Crystals of space group P-4m2 that contain arsenic compared by maximum zone-centre phonon frequency without LO shift and lattice parameter a

Calculations with PBE+D3(BJ) in CP2K supplied the maximum zone-centre phonon frequency without LO shift and lattice parameter a shown for the 11 crystals of space group P-4m2 that contain arsenic in this table. Mean atomic masses are listed for reference. They follow from the formulas rather than from the calculations.

```
crystal     mean atomic mass (u)  max. phonon at Γ, no LO shift (cm⁻¹)  a (Å)
AlInAs2                       73                                 350.7   4.16
In2SbAs                      107                                 197.6   4.49
B2SbAs                        55                                 674.6   3.53
GaAlAs2                       62                                 372.1   4.02
Al2SbAs                       63                                 359.5   4.18
Al4As3P                       45                                 436.2   3.97
In4Sb3As                     112                                 196.2   4.59
In4SbAsP2                     90                                 304.9   4.34
In2AsN                        80                                 403.6   3.93
AlGa2InAs4                    73                                 370.7   4.10
Al2AsP                        40                                 421.8   3.93
```

On the whole, the lattice parameter a runs against the maximum zone-centre phonon frequency without LO shift. Where the maximum zone-centre phonon frequency without LO shift is higher, the lattice parameter a is usually smaller. Compare Al4As3P with In2AsN. The former has the higher maximum zone-centre phonon frequency without LO shift, 436.2 cm⁻¹ against 403.6 cm⁻¹, but its lattice parameter a is larger, 3.97 Å against 3.93 Å. Averaged over the 6 crystals that contain indium, the maximum zone-centre phonon frequency without LO shift is 303.9 cm⁻¹, against 452.8 cm⁻¹ for the rest.